The table lists 9 crystals of space group P4/mmm. For each, it gives the elastic constant C44 and static permittivity. The values were calculated with PBE in Quantum ESPRESSO.

| crystal | C44 (GPa) | static relative permittivity |
|---|---|---|
| K2IBr | 2 | 12 |
| CsRbH2 | 7 | 12 |
| Rb2IBr | 3 | 10 |
| RbKH2 | 9 | 10 |
| GaAlN2 | 247 | 34 |
| YHF2 | 8 | 7 |
| SrCaF4 | 26 | 9 |
| BaSrF4 | 24 | 9 |
| Mg3ZnO4 | 123 | 14 |

The highest elastic constant C44 belonged to GaAlN2. It came to 247 GPa. The lowest belonged to K2IBr, at 2 GPa. We looked for a link between static permittivity and elastic constant C44. The table showed none that was clear.